**Formation energy and mean nearest-neighbour distance calculated for crystals of three elements**

For this part of the report, 19 crystals of three elements were calculated with PET-OMat-S in UPET 0.3.1, and their formation energy and mean nearest-neighbour distance are given in the table. The column with the mean atomic mass was added from the formulas and was not an output of the calculations.

| crystal | structure | mean atomic mass (u) | formation energy (eV/atom) | mean nearest-neighbour distance (Å) |
|---|---|---|---|---|
| Ti2AlC | P6_3/mmc | 34 | -0.7358 | 2.31 |
| TiVP2 | Imm2 | 40 | -0.9056 | 2.43 |
| Si3Ge2C | I-4m2 | 40 | 0.2721 | 2.20 |
| CaLiAs | P-62m | 41 | -1.0550 | 2.84 |
| TiMoSi4 | Amm2 | 43 | -0.3567 | 2.52 |
| Mg4Se3S | Pm-3m | 46 | -1.2673 | 2.72 |
| GaCuSi | half-Heusler | 54 | 0.1099 | 2.51 |
| GaIn2N3 | I-4m2 | 57 | -0.1047 | 2.09 |
| AlIn5P6 | Immm | 66 | 0.2041 | 2.66 |
| SiGeSn | Cm | 73 | 0.0783 | 2.48 |
| TaNbC2 | C2 | 74 | -0.1538 | 2.15 |
| Ni2AgGe | Heusler | 74 | 0.0052 | 2.58 |
| CuIr2S4 | spinel | 82 | -0.3757 | 2.34 |
| Ta2NbN3 | P-6m2 | 83 | -0.9531 | 2.23 |
| AlGa2Sb3 | P6_3mc | 89 | -0.1386 | 2.69 |
| InCuSn | I4mm | 99 | 0.0828 | 2.87 |
| Co2Ir2C | P4/mmm | 103 | 0.3811 | 2.10 |
| LaPtSi | I4_1md | 121 | -1.1546 | 2.69 |
| NiAgAu2 | F-43m | 140 | 0.1077 | 2.76 |

InCuSn came out with the largest mean nearest-neighbour distance, 2.87 Å, and GaIn2N3 with the smallest mean nearest-neighbour distance, 2.09 Å. Across the table, the mean atomic mass did not follow the mean nearest-neighbour distance in any clear way. With a mean nearest-neighbour distance of 2.84 Å, CaLiAs was almost level with InCuSn, which had 2.87 Å. The mean atomic mass of the two, however, was 41 u and 99 u, a clear difference.